The table below lists the Young's modulus and Poisson's ratio of 14 crystals of space group C2/m that contain palladium, calculated at the MACE-MPA-0 level with MACE 0.3.16.

| crystal | Young's modulus (GPa) | Poisson's ratio |
|---|---|---|
| PdPt3Si8 | 159.70 | 0.339 |
| Pd4SiGe | 104.60 | 0.375 |
| Co5Pd2 | 208.35 | 0.311 |
| Co3Pd2Si10 | 137.11 | 0.368 |
| CoNi2Pd | 232.90 | 0.298 |
| Pd2Pt3 | 157.39 | 0.376 |
| Co2NiPdSi8 | 120.62 | 0.378 |
| Ni5Pd | 220.49 | 0.317 |
| Pd2RhIr | 274.14 | 0.308 |
| Ni3Pd2 | 168.96 | 0.343 |
| CoPd5 | 149.46 | 0.339 |
| FePd3 | 162.97 | 0.335 |
| Fe2CoNi4Pd | 244.96 | 0.290 |
| Pd2W3Si4 | 147.22 | 0.396 |

The Young's modulus ranges from 104.60 GPa for Pd4SiGe to 274.14 GPa for Pd2RhIr. Across the table, the Young's modulus generally runs opposite to the Poisson's ratio: where the Poisson's ratio is higher, the Young's modulus is usually lower. This trend does not hold for every pair, however. Of Pd2W3Si4 and Pd4SiGe, Pd2W3Si4 has the higher Poisson's ratio (0.396 against 0.375), yet its Young's modulus (147.22 GPa) is higher than that of Pd4SiGe (104.60 GPa).